### Computed mean nearest-neighbour distance and density of states near the Fermi level for single layers

We calculated the mean nearest-neighbour distance and density of states near the Fermi level of 13 single layers with PBE+D3(BJ), using the unnamed plane-wave code, and collected the results in this table.

| crystal | mean nearest-neighbour distance (Å) | DOS within 0.2 eV of the Fermi level (states/eV per atom) |
|---|---|---|
| In2Te3 | 2.9302 | 0.39 |
| MoTe2 | 2.7304 | 0.26 |
| HfTeS | 2.6551 | 0.22 |
| ScNb2InSe4S4 | 2.5050 | 0.18 |
| TaSnSe2S2 | 2.5329 | 0.43 |
| CuSn3O4 | 2.0725 | 0.10 |
| Hf3SnSe8 | 2.6863 | 0.13 |
| VBrO | 2.1343 | 0.78 |
| V4Te6SeS | 2.5334 | 0.64 |
| TaWSe4 | 2.5557 | 0.56 |
| CuSnO2 | 2.0188 | 0.23 |
| TaFeSe4 | 2.4442 | 0.28 |
| WMo3Te6Se2 | 2.6633 | 0.26 |

Among these, In2Te3 has the largest mean nearest-neighbour distance (2.9302 Å) and CuSnO2 has the smallest mean nearest-neighbour distance (2.0188 Å). The mean nearest-neighbour distance doesn't follow the density of states near the Fermi level in any obvious pattern across this table.